## Computed change in volume per atom and distance to the site's neighbours for point defects in crystals that contain tellurium

The table brings together 15 point defects in crystals that contain tellurium and their change in volume per atom and distance to the site's neighbours, every figure the result of a calculation with PET-OMat-S+D3(BJ), run in UPET 0.3.1.

| crystal | crystal structure | defect | change in volume (%) | mean distance to neighbours (Å) |
|---|---|---|---|---|
| Mg4Te3S | P3m1 | Se-doped, cell of 32 atoms | -1.61 | 2.575 |
| TeSe5 | C2 | I-doped, cell of 24 atoms | 1.93 | 2.762 |
| Ga4Te3S | P3m1 | 16.7% As | -3.10 | 2.435 |
| AlGaAg2Te4 | I-4 | Co-doped, cell of 32 atoms | -1.10 | 2.524 |
| Ga2TeSe | P-6m2 | Bi-doped, cell of 32 atoms | 0.16 | 2.730 |
| W4Te2Se3S3 | P3m1 | Cl-doped, cell of 36 atoms | -0.67 | 2.450 |
| Ga4TeSe3 | P3m1 | Sb-doped, cell of 48 atoms | 0.68 | 2.611 |
| WMoTe2S2 | P3m1 | 12.5% Sb | 2.66 | 2.714 |
| Mo2TeSe3 | P3m1 | As-doped, cell of 24 atoms | -1.58 | 2.575 |
| GaGeTe | R-3m | 25% As | -4.10 | 2.465 |
| WMoTeSe3 | P3m1 | V-doped, cell of 24 atoms | -0.99 | 2.493 |
| Ga4Te3Se | P3m1 | Si-doped, cell of 32 atoms | -0.46 | 2.557 |
| W4Te3Se5 | P3m1 | Nb-doped, cell of 36 atoms | 0.27 | 2.664 |
| W5Te4Se2S4 | Cm | 10% Sb | 2.82 | 2.708 |
| Zn5HgTe4Se2 | P3m1 | As-doped, cell of 36 atoms | -0.01 | 2.507 |

A larger change in volume per atom tends to go with a larger distance to the site's neighbours in this table. The trend is not without exceptions. The change in volume per atom of Cl-doped W4Te2Se3S3 is larger than that of Se-doped Mg4Te3S, -0.67 % compared with -1.61 %, but the distance to the site's neighbours of Cl-doped W4Te2Se3S3 is smaller: 2.450 Å against 2.575 Å. Of all the crystals here, I-doped TeSe5 has the largest distance to the site's neighbours, at 2.762 Å, and Ga4Te3S with 16.7% As the smallest distance to the site's neighbours, at 2.435 Å.